For 7 crystals of space group Pmmm, the entropy at 298 K and Poisson's ratio were calculated with PET-OMAD-S using UPET 0.3.1, and the results are collected in the table below.

| crystal | entropy at 298 K (J/(K·mol of atoms)) | Poisson's ratio |
|---|---|---|
| TiSi3O8 | 10.8 | 0.242 |
| TiTaCu2 | 34.5 | 0.343 |
| HfTiB4 | 12.3 | 0.140 |
| HfAlB4 | 14.0 | 0.231 |
| MgTiB4 | 10.4 | 0.111 |
| YZrB4 | 13.5 | 0.144 |
| TaW2Mo | 32.7 | 0.335 |

If the crystals are compared in pairs, the one with the higher entropy at 298 K usually also has the higher Poisson's ratio. The trend does not hold everywhere. Compare YZrB4 and TiSi3O8, with an entropy at 298 K of 13.5 J/(K·mol of atoms) and 10.8 J/(K·mol of atoms) respectively. Although YZrB4 has the higher entropy at 298 K, its Poisson's ratio of 0.144 is lower than the 0.242 found for TiSi3O8. Of the crystals in the table, TiTaCu2 has the highest Poisson's ratio (0.343) and MgTiB4 the lowest Poisson's ratio (0.111). Averaged over the 4 crystals that contain boron, the Poisson's ratio is 0.157. The remaining crystals average 0.307.